**Minimum direct gap, ionisation energy and electron affinity of films with (11-20) faces that contain oxygen**

The minimum direct gap, ionisation energy and electron affinity of 7 films with (11-20) faces that contain oxygen were calculated with LDA in CP2K and are gathered in the table that follows. Before these calculations, each structure was relaxed with PBE.

| crystal | crystal structure | film | minimum direct gap (eV) | ionisation energy (eV) | electron affinity (eV) |
|---|---|---|---|---|---|
| Y2SeO2(11-20) | P-3m1 | 7.7 Å | 2.0 | 4.63 | 2.699 |
| YAlO3(11-20) | R-3c | 8.0 Å | 3.8 | 6.75 | 3.008 |
| ScGaO3(11-20) | R-3 | 10.4 Å | 2.9 | 6.94 | 4.003 |
| MgZnO2(11-20) | P3m1 | 8.2 Å | 1.9 | 6.06 | 4.138 |
| ScInCdO4(11-20) | R3m | 3.5 Å | 1.7 | 6.38 | 4.647 |
| Zn3CdO4(11-20) | P3m1 | 8.4 Å | 0.9 | 6.26 | 5.368 |
| AlInO3(11-20) | R3c | 5.2 Å | 1.4 | 6.75 | 5.373 |

The largest minimum direct gap in the set belongs to YAlO3(11-20) (3.8 eV), and the smallest belongs to Zn3CdO4(11-20) (0.9 eV). As a rule, though with exceptions, a crystal whose minimum direct gap is larger has a smaller electron affinity. Compare YAlO3(11-20) with Y2SeO2(11-20). The former has the larger minimum direct gap, 3.8 eV against 2.0 eV, but its electron affinity is larger, 3.008 eV against 2.699 eV.